Calculated values of lattice parameter b, mean nearest-neighbour distance and lattice parameter c for crystals of space group P-1

Using rVV10 in the unnamed plane-wave code, we calculate the lattice parameter b, mean nearest-neighbour distance and lattice parameter c for each of 6 crystals of space group P-1. The table shows the values.

```
crystal    b (Å)  mean nearest-neighbour distance (Å)  c (Å)
H4C8N       8.30                                1.178   9.03
PH5C4SO4    7.53                                1.267   8.30
H5C4SNO4    7.32                                1.217   7.55
Te2H3C4NO   6.79                                1.379  11.67
H3Se2C4NO   6.04                                1.334  10.63
H3C4S2NO    5.43                                1.305  10.62
```

The lattice parameter b is largest for H4C8N, at 8.30 Å, and smallest for H3C4S2NO, at 5.43 Å. Crystals with a larger lattice parameter b mostly have a smaller mean nearest-neighbour distance. Te2H3C4NO and H3C4S2NO go against this tendency. The lattice parameter b of Te2H3C4NO is larger (6.79 Å against 5.43 Å), yet its mean nearest-neighbour distance is larger (1.379 Å against 1.305 Å).

The results say nothing about whether all of these crystals can be made. Some of them exist only on paper.